# Table of volume per atom, Fermi velocity and density across crystals that contain palladium

Using r2SCAN in GPAW 26.7.0, we computed the volume per atom, Fermi velocity and density of 13 crystals that contain palladium. The table summarizes what came out.

```
crystal	volume per atom (Å³)	mean Fermi velocity (×10⁵ m/s)	density (g/cm³)
LiIn2Pd (Heusler)	17.60	11.1	8.09
LiCdPd2 (Heusler)	15.49	10.6	8.90
MgInPd2 (Heusler)	16.65	10.1	8.77
Li2Pd (P6/mmm)	13.91	9.0	4.79
LiMg2Pd (Heusler)	16.81	8.9	4.00
LiPd2Sb (Heusler)	15.90	8.6	8.92
LuPd (CsCl type)	19.98	8.5	11.69
Au2PdSn (Heusler)	18.11	8.1	14.19
Cu3Pd (Cu3Au type)	12.51	6.8	9.86
HfPd (CsCl type)	18.17	5.7	13.02
FeCo2Pd (I4/mmm)	12.37	4.0	9.40
TiPd2Sn (Heusler)	16.58	3.7	9.50
HfPd3 (Cu3Au type)	15.86	3.5	13.03
```

The Fermi velocity spans a range from 3.5 ×10⁵ m/s for HfPd3 up to 11.1 ×10⁵ m/s for LiIn2Pd. In most rows, a higher Fermi velocity is paired with a lower density. Treat this as a tendency, not a rule. When Au2PdSn and TiPd2Sn are compared, the tendency is reversed: Au2PdSn has the higher Fermi velocity, 8.1 ×10⁵ m/s against 3.7 ×10⁵ m/s, yet its density is higher, 14.19 g/cm³ against 9.50 g/cm³. Group the rows into the 5 crystals that contain lithium and the rest. The first group has a mean Fermi velocity of 9.6 ×10⁵ m/s, the second a mean of 6.3 ×10⁵ m/s.